## A table of net spin moment per atom, density of states near the Fermi level and degree of spin polarisation near the Fermi level for crystals that contain ruthenium

Calculations with WC in FLEUR provide the net spin moment per atom, density of states near the Fermi level and degree of spin polarisation near the Fermi level of the 18 crystals that contain ruthenium gathered in the table below. All structures had first been relaxed with PBE, and the present calculations were carried out on these relaxed structures.

```json
[
  {"crystal": "CoRu", "structure": "Cmmm", "net moment per atom (μB)": 1.170, "DOS within 0.2 eV of the Fermi level (states/eV per atom)": 1.61, "degree of spin polarisation (%)": 20.6},
  {"crystal": "Co5Ru3", "structure": "Pmm2", "net moment per atom (μB)": 0.727, "DOS within 0.2 eV of the Fermi level (states/eV per atom)": 1.20, "degree of spin polarisation (%)": 3.7},
  {"crystal": "CoIr2Ru", "structure": "C2/m", "net moment per atom (μB)": 0.312, "DOS within 0.2 eV of the Fermi level (states/eV per atom)": 1.17, "degree of spin polarisation (%)": 6.2},
  {"crystal": "LaRu3Sn2", "structure": "P6/mmm", "net moment per atom (μB)": 0.139, "DOS within 0.2 eV of the Fermi level (states/eV per atom)": 1.15, "degree of spin polarisation (%)": 13.4},
  {"crystal": "Ba2TaRuO6", "structure": "P4/mmm", "net moment per atom (μB)": 0.104, "DOS within 0.2 eV of the Fermi level (states/eV per atom)": 0.30, "degree of spin polarisation (%)": 32.9},
  {"crystal": "Zn2RhRu", "structure": "Heusler", "net moment per atom (μB)": 0.210, "DOS within 0.2 eV of the Fermi level (states/eV per atom)": 1.36, "degree of spin polarisation (%)": 41.4},
  {"crystal": "FeRu", "structure": "R-3m", "net moment per atom (μB)": 0.937, "DOS within 0.2 eV of the Fermi level (states/eV per atom)": 1.25, "degree of spin polarisation (%)": 3.0},
  {"crystal": "CoNiRu2", "structure": "Pmmm", "net moment per atom (μB)": 0.326, "DOS within 0.2 eV of the Fermi level (states/eV per atom)": 1.31, "degree of spin polarisation (%)": 5.2},
  {"crystal": "IrRu", "structure": "CsCl type", "net moment per atom (μB)": 0.504, "DOS within 0.2 eV of the Fermi level (states/eV per atom)": 1.93, "degree of spin polarisation (%)": 9.1},
  {"crystal": "TiCoCuRu", "structure": "P4mm", "net moment per atom (μB)": 0.271, "DOS within 0.2 eV of the Fermi level (states/eV per atom)": 1.11, "degree of spin polarisation (%)": 53.4},
  {"crystal": "RuOs", "structure": "Cmmm", "net moment per atom (μB)": 0.477, "DOS within 0.2 eV of the Fermi level (states/eV per atom)": 1.46, "degree of spin polarisation (%)": 11.2},
  {"crystal": "BaRuO3", "structure": "cubic perovskite", "net moment per atom (μB)": 0.326, "DOS within 0.2 eV of the Fermi level (states/eV per atom)": 0.58, "degree of spin polarisation (%)": 3.1},
  {"crystal": "FeRu", "structure": "CsCl type", "net moment per atom (μB)": 1.486, "DOS within 0.2 eV of the Fermi level (states/eV per atom)": 1.38, "degree of spin polarisation (%)": 14.2},
  {"crystal": "Al4CoNi2Ru", "structure": "R-3m", "net moment per atom (μB)": 0.140, "DOS within 0.2 eV of the Fermi level (states/eV per atom)": 0.51, "degree of spin polarisation (%)": 10.4},
  {"crystal": "Co3Ru", "structure": "Cmmm", "net moment per atom (μB)": 1.127, "DOS within 0.2 eV of the Fermi level (states/eV per atom)": 1.59, "degree of spin polarisation (%)": 25.1},
  {"crystal": "CoRu", "structure": "CsCl type", "net moment per atom (μB)": 0.826, "DOS within 0.2 eV of the Fermi level (states/eV per atom)": 1.74, "degree of spin polarisation (%)": 48.7},
  {"crystal": "Al2CoNiRu", "structure": "I4mm", "net moment per atom (μB)": 0.463, "DOS within 0.2 eV of the Fermi level (states/eV per atom)": 0.76, "degree of spin polarisation (%)": 51.3},
  {"crystal": "LiTlRu2", "structure": "I4/mmm", "net moment per atom (μB)": 0.302, "DOS within 0.2 eV of the Fermi level (states/eV per atom)": 1.33, "degree of spin polarisation (%)": 1.8}
]
```

The net spin moments per atom range from 0.104 μB for Ba2TaRuO6 up to 1.486 μB for FeRu (CsCl type). A tendency can be seen between the two properties, in that a higher density of states near the Fermi level usually comes with a larger net spin moment per atom. A departure from this tendency is seen for Zn2RhRu and Al2CoNiRu. Of the two, Zn2RhRu has the higher density of states near the Fermi level, 1.36 states/eV per atom compared with 0.76 states/eV per atom, whereas its net spin moment per atom, 0.210 μB, is smaller than the 0.463 μB of Al2CoNiRu. With respect to density of states near the Fermi level, Zn2RhRu and FeRu (CsCl type) are almost alike, at 1.36 states/eV per atom and 1.38 states/eV per atom, yet the net spin moment per atom is 0.210 μB for the one and 1.486 μB for the other.